# Table of refractive index, maximum zone-centre phonon frequency without LO shift, minimum direct gap and static permittivity for crystals that contain gallium

Here 7 crystals that contain gallium are listed with refractive index, maximum zone-centre phonon frequency without LO shift, minimum direct gap and static permittivity. These values were calculated in VASP 6.6.1 with PBE.

| crystal | long-wavelength refractive index | max. phonon at Γ, no LO shift (cm⁻¹) | minimum direct gap (eV) | static relative permittivity |
|---|---|---|---|---|
| GaAlN2 (Pm) | 2.27 | 781.4 | 2.736 | 9.69 |
| YGa3N4 (Pm) | 2.60 | 683.9 | 1.439 | 12.87 |
| GaN (NiAs type) | 3.06 | 571.4 | 1.319 | 69.68 |
| MgGaInO4 (R3m) | 2.01 | 624.1 | 2.047 | 10.30 |
| Al2Ga3N5 (I-4m2) | 2.32 | 758.8 | 2.298 | 9.91 |
| CsGaF4 (I-4m2) | 1.41 | 581.5 | 5.545 | 6.16 |
| GaP (zinc blende) | 3.26 | 343.6 | 1.587 | 12.93 |

The table shows a tendency. As the static permittivity grows, the minimum direct gap mostly falls. One exception is GaP. Its static permittivity of 12.93 exceeds the 12.87 of YGa3N4. Its minimum direct gap, 1.587 eV, is nevertheless larger than the 1.439 eV of YGa3N4. Of the crystals in the table, CsGaF4 has the largest minimum direct gap, at 5.545 eV. The smallest minimum direct gap belongs to GaN, at 1.319 eV.